Computed onset of strong absorption, refractive index at 589 nm and minimum direct gap of selected crystals that contain magnesium

For 6 crystals that contain magnesium, the onset of strong absorption, refractive index at 589 nm and minimum direct gap given here were calculated with TASK, using VASP 6.6.1. All structures used here were previously relaxed with HSE06.

```
crystal,onset of absorption above 10 per μm (eV),refractive index at 589 nm,minimum direct gap (eV)
MgSiO3 (R-3),9.5,1.607,8.984
Mg5CdO6 (P-6m2),6.5,1.625,3.249
Mg5HgO6 (P-6m2),6.2,1.648,0.695
Mg3BN3 (P4/mmm),4.5,2.072,1.745
MgSiAs2 (I-42d),3.3,2.898,2.130
Mg4ZnHgAs4 (P3m1),2.3,3.700,1.065
```

The order of the crystals by refractive index at 589 nm is the exact reverse of their order by onset of strong absorption. MgSiO3 and Mg5CdO6 have nearly the same refractive index at 589 nm, 1.607 and 1.625, yet differ clearly in onset of strong absorption, with 9.5 eV against 6.5 eV.

Averaged over the 3 crystals that contain oxygen, the onset of strong absorption is 7.4 eV. For the others it is 3.4 eV. At the upper end of the onset of strong absorption values stands MgSiO3, with 9.5 eV. At the lower end stands Mg4ZnHgAs4, with 2.3 eV.